Crystals of space group R-3m: calculated maximum zone-centre phonon frequency without LO shift, minimum optical phonon frequency and volume per atom

This table contains 11 crystals of space group R-3m. Their maximum zone-centre phonon frequency without LO shift, minimum optical phonon frequency and volume per atom were computed in SevenNet 0.13.0 with SevenNet-0.

```
crystal     max. phonon at Γ, no LO shift (cm⁻¹)  min. optical phonon at Γ (cm⁻¹)  volume per atom (Å³)
Sc4InN5                                    634.3                               88                11.726
Zr2CO                                      451.1                              147                12.748
AlCu                                       317.2                              170                13.720
CoNiPt4Ru2                                 180.7                               47                14.127
CdSnF4                                     291.2                               35                15.197
YAgF4                                      410.1                               61                15.508
ErTaS2O2                                   611.6                             -148                15.881
Zr3HfS8                                    269.8                               54                20.428
Zn6As3P                                    259.7                              -57                20.505
In2TeN                                     121.2                             -133                21.384
BaPbI2F2                                   215.5                             -110                33.583
```

Where the minimum optical phonon frequency is higher, the volume per atom is mostly smaller. Against the trend, a higher minimum optical phonon frequency is found for AlCu than for Sc4InN5 (170 cm⁻¹ and 88 cm⁻¹), whereas the volume per atom of AlCu is larger: 13.720 Å³, compared with 11.726 Å³. Of all entries, BaPbI2F2 has the largest volume per atom, at 33.583 Å³, while Sc4InN5 has the smallest, at 11.726 Å³. Negative values in the phonon table denote imaginary frequencies, which indicate that the structure is not stable in this form.